For a first look at crystals that contain fluorine, the table shows the band gap, formation energy and mean nearest-neighbour distance of 13 of them, as calculated with rVV10 in the unnamed code.

\begin{tabular}{lrrrr}
\hline
crystal & structure & band gap (eV) & formation energy (eV/atom) & mean nearest-neighbour distance (Å) \\
\hline
AsH2C8SF3 & P-1 & 1.0 & -0.324 & 1.3605 \\
PH2SeC8F3 & P-1 & 1.3 & -0.311 & 1.3625 \\
SnAs2H22C16Br6F2 & P-1 & 1.6 & -0.300 & 1.3962 \\
Ge4NClF4 & Cm & 2.5 & -1.388 & 1.9966 \\
AgF2 & Pbca & 0.0 & -1.251 & 2.1275 \\
AuF2 & Pbca & 0.0 & -0.938 & 2.1281 \\
ScNbGe2F6 & Amm2 & 0.0 & -2.299 & 2.1735 \\
CsLiZnF4 & P4/mmm & 3.7 & -2.623 & 2.1863 \\
ScZr2NbF6 & Amm2 & 0.0 & -2.557 & 2.2003 \\
ScNbSn2F6 & Amm2 & 0.0 & -2.375 & 2.2328 \\
GeSnPb2F8 & P4mm & 3.4 & -2.409 & 2.2645 \\
PaRbF6 & Cmme & 3.9 & -3.649 & 2.2915 \\
SrCdPF & P4/nmm & 1.1 & -1.888 & 2.6218 \\
\hline
\end{tabular}

As a general tendency, the mean nearest-neighbour distance is smaller where the formation energy is higher. SrCdPF and CsLiZnF4 go against this. With -1.888 eV/atom, SrCdPF has the higher formation energy (for CsLiZnF4 it is -2.623 eV/atom), but the mean nearest-neighbour distance of SrCdPF, 2.6218 Å, is larger than that of CsLiZnF4, 2.1863 Å. We can split the table into two groups: 3 crystals that contain carbon, with a mean formation energy of -0.312 eV/atom, and the rest, with a mean of -2.138 eV/atom. Of all the crystals in the table, SnAs2H22C16Br6F2 has the highest formation energy, -0.300 eV/atom, and PaRbF6 has the lowest, -3.649 eV/atom.